Table of maximum atomic spin moment and density of states near the Fermi level for crystals of four elements

For 10 crystals of four elements, the maximum atomic spin moment and density of states near the Fermi level were computed with r2SCAN+rVV10 using VASP, and the results are collected in the following table. These calculations start from structures relaxed with a different method, rev-vdW-DF2.

| crystal | structure | max. spin moment of an atom (μB) | DOS within 0.2 eV of the Fermi level (states/eV per atom) |
|---|---|---|---|
| CrNiAs2Se6 | C2 | 2.794 | 0.277 |
| MnNiSb2S6 | C2 | 3.001 | 0.296 |
| CoIrSb2O6 | P4mm | 2.673 | 0.310 |
| Cr2SbIBr2 | Pmm2 | 3.658 | 0.342 |
| VReTe2Se2 | P-6m2 | 1.055 | 0.408 |
| VPbAsN | P3m1 | 1.377 | 0.409 |
| CoRuSb2O6 | P4mm | 2.744 | 0.459 |
| VPtTe2Se2 | P2/m | 1.763 | 0.487 |
| Cr2TeCl2O | Pmm2 | 3.724 | 0.491 |
| MnFeTeSe | Pmm2 | 2.866 | 0.546 |

The densities of states near the Fermi level and maximum atomic spin moments in the table show no consistent connection.